The effective electron mass and minimum direct gap of crystals of three elements

The 10 crystals of three elements in the table below were calculated with LAK in VASP, and for each we give the effective electron mass and minimum direct gap. Before the calculations reported here, each structure was relaxed with PBE.

```
crystal,structure,electron mass (mₑ),minimum direct gap (eV)
AgBF4,Cmcm,0.64,3.514
La4Y2O9,C2/m,1.31,4.522
TiSiO4,C2,2.34,4.158
GeSnO4,Pmn2_1,0.21,1.603
Ga4InN5,R3m,0.15,1.200
AlGaO3,R3c,0.34,4.740
Mg2Zn3O5,R3m,0.27,2.036
AlInO3,R3,0.30,3.233
ZrGeO4,P2_1/c,0.55,3.160
SiGe5N8,I-4,0.26,2.970
```

The effective electron mass and the minimum direct gap largely go together in this set: a larger effective electron mass usually comes with a larger minimum direct gap. Compare AgBF4 and AlGaO3. AgBF4 has the larger effective electron mass, 0.64 mₑ against 0.34 mₑ, yet the minimum direct gap of AgBF4, at 3.514 eV, is smaller than the 4.740 eV of AlGaO3. AlGaO3 has the largest minimum direct gap in the table, at 4.740 eV, and Ga4InN5 has the smallest minimum direct gap, at 1.200 eV.